For 7 crystals of space group P4mm, density and elastic constant C12 were calculated with PBEsol using GPAW 26.7.0. The results are given below.

```
crystal     density (g/cm³)  C12 (GPa)
TiNbAlW               9.048        138
TiSnPb2O6             8.561         84
Ca2ZrTiO6             4.034         77
NbAlCoRu              8.518        189
Rb2Mg2SbP             3.484          8
Rb2Ca2SbAs            3.359          5
PbTiO3                7.968        104
```

In general, where the elastic constant C12 is higher, the density is higher too. Compare NbAlCoRu (elastic constant C12 189 GPa, density 8.518 g/cm³) with TiNbAlW (elastic constant C12 138 GPa, density 9.048 g/cm³). Here the crystal with the higher elastic constant C12 has the lower density. Of all entries, TiNbAlW has the highest density, 9.048 g/cm³, and Rb2Ca2SbAs the lowest, 3.359 g/cm³. Averaged over the 4 crystals that contain titanium, the density is 7.403 g/cm³. Averaged over the rest, it is 5.120 g/cm³.